Tabulated are calculated maximum shift of a host atom and defect formation energy (PET-OMat-S, UPET 0.3.1) for 8 point defects in crystals that contain palladium.

| crystal | crystal structure | defect | max. shift of a host atom (Å) | defect formation energy (eV) |
|---|---|---|---|---|
| LiPd2Ge | Heusler | Pd-on-Ge antisite, cell of 32 atoms | 0.12 | 0.813 |
| FePd3 | Cu3Au type | Pd vacancy, cell of 31 atoms | 0.07 | 1.575 |
| NiPdGe2 | Pmn2_1 | Ni interstitial, cell of 33 atoms | 0.29 | 0.120 |
| Lu2Pd2Pb | P4/mbm | Lu vacancy, cell of 29 atoms | 0.09 | 2.827 |
| PdPt3Si3Ge | Pm | Si vacancy (next to 2 Pd, 4 Pt and 2 Si), cell of 31 atoms | 0.12 | 1.216 |
| Li4Ga2PdPt | R3m | Ga-on-Pt antisite, cell of 32 atoms | 0.07 | 1.297 |
| EuAl9CoPd | P-6m2 | Pd interstitial, cell of 25 atoms | 0.62 | -0.572 |
| Pd2Si | P-62m | H interstitial, cell of 28 atoms | 0.19 | 0.736 |

Where the defect formation energy is higher, the maximum shift of a host atom is usually smaller. The Lu vacancy in Lu2Pd2Pb and the Ga-on-Pt antisite in Li4Ga2PdPt run against this trend. The defect formation energy of the Lu vacancy in Lu2Pd2Pb is higher (2.827 eV against 1.297 eV), but its maximum shift of a host atom is larger (0.09 Å against 0.07 Å).

Defect energies are for neutral defects, with atoms exchanged with the pure elements.